Table of band gap, transverse speed of sound, Young's modulus and Fermi velocity: crystals that contain gallium

The table gives band gap, transverse speed of sound, Young's modulus and Fermi velocity for 6 crystals that contain gallium, calculated with PBEsol in VASP. Measured band gaps are usually larger than those from PBEsol.

| crystal | structure | band gap (eV) | transverse speed of sound (km/s) | Young's modulus (GPa) | mean Fermi velocity (×10⁵ m/s) |
|---|---|---|---|---|---|
| MgGa3 | Cu3Au type | 0.0 | 1.631 | 40.06 | 12.22 |
| AlGaAu | half-Heusler | 0.0 | 1.798 | 79.57 | 11.43 |
| GaP | rock salt | 0.0 | 2.522 | 87.56 | 8.33 |
| Zr3Ga | Cu3Au type | 0.0 | 2.805 | 144.72 | 3.73 |
| ScGaNi2 | Heusler | 0.0 | 2.734 | 145.29 | 4.76 |
| Ti2AlGa | Cmmm | 0.0 | 3.779 | 185.46 | 3.27 |

Ti2AlGa has the highest transverse speed of sound in the table, at 3.779 km/s, and MgGa3 the lowest, at 1.631 km/s. Every crystal ranked high in Fermi velocity ranks correspondingly low in transverse speed of sound, and the two orders are exact mirror images.